**Net spin moment per atom and degree of spin polarisation near the Fermi level calculated for crystals that contain silicon**

Calculations with PW91 in FLEUR provided the net spin moment per atom and degree of spin polarisation near the Fermi level of the 10 crystals that contain silicon listed here. Structural relaxation was done separately, with PBEsol, before these calculations. The column with the mean atomic mass follows from the formula alone.

| crystal | mean atomic mass (u) | net moment per atom (μB) | degree of spin polarisation (%) |
|---|---|---|---|
| Fe3Si (Pm-3n) | 48.9 | 1.50 | 0.70 |
| AgRu3Si2 (P6/mmm) | 77.9 | 0.35 | 20.54 |
| HfCoSi (half-Heusler) | 88.5 | 0.27 | 26.95 |
| MnSi (P2_13) | 41.5 | 0.45 | 41.52 |
| TiMnSi2 (Pmn2_1) | 39.7 | 0.23 | 47.41 |
| HfMnSi2 (Pmn2_1) | 72.4 | 0.25 | 50.94 |
| CoSi (CsCl type) | 43.5 | 0.26 | 55.21 |
| NdNi2Si2 (I4/mmm) | 63.6 | 0.68 | 74.64 |
| Nd2NiSi3 (P-6m2) | 71.9 | 1.10 | 84.27 |
| MnCo2Si (Heusler) | 50.2 | 1.25 | 99.67 |

The highest degree of spin polarisation near the Fermi level belongs to MnCo2Si (99.67 %). The lowest belongs to Fe3Si (0.70 %). A plot of the degree of spin polarisation near the Fermi level against the net spin moment per atom would show no clear trend for this set.